The table below lists the volume per atom and density of 17 crystals of space group P3m1, calculated with r2SCAN in VASP. Unlike the other columns, the mean atomic mass comes from the chemical formula, not from the calculations.

```
crystal      volume per atom (Å³)  density (g/cm³)  mean atomic mass (u)
ZrWMo4N6                   10.366            9.918                  61.9
HfNb2Mo3N6                 10.562            9.645                  61.3
TaNbCr2C2                  11.867            9.372                  67.0
TaNb4CrN6                  10.445            9.123                  57.4
InSn                       26.956            7.193                 116.8
Ge2Sn5C3                   20.696            6.217                  77.5
MgMoN2                      9.903            6.216                  37.1
Cd4HgSe5                   29.091            5.965                 104.5
MgHgTe2                    34.669            5.749                 120.0
TiGeSnC                    18.586            5.611                  62.8
YGaN2                      14.846            5.219                  46.7
Ga6Sb2P3N                  21.408            4.969                  64.1
MgCd2Se3                   27.985            4.807                  81.0
MgZn2O3                    11.844            4.745                  33.8
Si5Ge5Sn2                  23.494            4.364                  61.7
LiSbSe2                    29.317            4.059                  71.7
Sc3Al3Ga2N8                12.162            3.988                  29.2
```

The largest volume per atom in the table belongs to MgHgTe2 (34.669 Å³), the smallest to MgMoN2 (9.903 Å³). In most cases a crystal with a larger volume per atom than another also has a higher mean atomic mass. Not every pair follows this. For Sc3Al3Ga2N8 and ZrWMo4N6 the volume per atom is 12.162 Å³ and 10.366 Å³, and the mean atomic mass is 29.2 u and 61.9 u, so Sc3Al3Ga2N8 has the larger volume per atom but the lower mean atomic mass. Mean volume per atom: 28.798 Å³ for the 3 crystals that contain selenium, 16.986 Å³ for all others.